For 6 crystals that contain gold, we calculated the minimum direct gaps with HSE06, using the unnamed code, and the results are collected in the table below. The crystal structures used here had been relaxed beforehand with a different method, PBE+D3(BJ). The mean atomic mass listed here is fixed by the formula and is therefore not an outcome of the calculations.

| crystal | mean atomic mass (u) | minimum direct gap (eV) |
|---|---|---|
| YAuS2 (P3m1) | 87.50 | 0.84 |
| AuBiBr4 (Cmmm) | 120.93 | 1.41 |
| AuBiF4 (Cmmm) | 80.32 | 2.14 |
| Au2SO4 (Fddd) | 70.00 | 2.56 |
| Li3AgAuBr5 (Imm2) | 72.52 | 2.88 |
| Li3AgAuCl5 (Imm2) | 50.29 | 3.20 |

As a rule, though not without exceptions, a higher mean atomic mass goes along with a smaller minimum direct gap in this set. Compare AuBiBr4 with YAuS2. The mean atomic mass is higher for AuBiBr4 (120.93 u against 87.50 u), but the minimum direct gap of AuBiBr4 is larger (1.41 eV against 0.84 eV). Of all the entries, Li3AgAuCl5 reaches the largest minimum direct gap, 3.20 eV, whereas YAuS2 shows the smallest, 0.84 eV.